The table below lists the calculated substitution energy, change in volume per atom and distance to the site's neighbours of 6 point defects in crystals that contain aluminium, obtained with PBEsol in the unnamed plane-wave code.

| crystal | crystal structure | defect | substitution energy (eV) | change in volume (%) | mean distance to neighbours (Å) |
|---|---|---|---|---|---|
| ThAl2 | cubic Laves | Ni-doped, cell of 24 atoms | -0.03 | -1.9 | 2.70 |
| NbAl5Ni2 | I4/mmm | Co-doped, cell of 32 atoms | 0.04 | -0.2 | 2.56 |
| Mn3Al10 | P6_3/mmc | Si-doped, cell of 26 atoms | 0.25 | -0.4 | 2.78 |
| AlPd | P2_13 | Ga-doped, cell of 32 atoms | 0.47 | 0.1 | 2.61 |
| TaAl3 | I4/mmm | W-doped, cell of 36 atoms | 0.80 | -0.6 | 2.80 |
| AlIn3N4 | Pm | Ge-doped, cell of 32 atoms | 2.54 | 1.0 | 1.93 |

Looking down the table, the crystals with a larger change in volume per atom mostly show a smaller distance to the site's neighbours. Not every crystal follows this pattern. Compare Si-doped Mn3Al10 and Ni-doped ThAl2, whose change in volume per atom values are -0.4 % and -1.9 %, respectively. Although the change in volume per atom of Si-doped Mn3Al10 is larger, its distance to the site's neighbours (2.78 Å) is larger than that of Ni-doped ThAl2 (2.70 Å). Defect energies are given for neutral defects, with atoms exchanged with the pure elements.